## Minimum direct gaps of crystals that contain zinc

The table below lists the minimum direct gaps of 6 crystals that contain zinc, as calculated with vdW-DF3-opt2 in Quantum ESPRESSO. The geometries entering the workflow had already been relaxed using r2SCAN, not the method of the property calculations. The mean atomic mass is taken from the chemical formula and does not depend on the calculations.

```
crystal           minimum direct gap (eV)  mean atomic mass (u)
ZnCd2Te3 (P3m1)                     0.524                   112
ZnCd4Te4Se (R3m)                    0.273                   110
Zn5Te4Se (R3m)                      0.569                    92
ZnCd2Se3 (P3m1)                     0.414                    88
ZnCd2S3 (P3m1)                      1.017                    64
MgZn3O4 (Cmmm)                      1.311                    36
```

Among all entries, MgZn3O4 shows the largest minimum direct gap and ZnCd4Te4Se the smallest minimum direct gap, with values of 1.311 eV and 0.273 eV respectively. In general, a larger minimum direct gap goes along with a lower mean atomic mass in these crystals, with some exceptions.

One exception is ZnCd2Te3 compared with ZnCd4Te4Se. Although the minimum direct gap of ZnCd2Te3 is larger, at 0.524 eV against 0.273 eV, its mean atomic mass of 112 u is higher than the 110 u of ZnCd4Te4Se. For the 3 entries that contain selenium, the minimum direct gap averages 0.419 eV, compared with 0.951 eV for all other entries.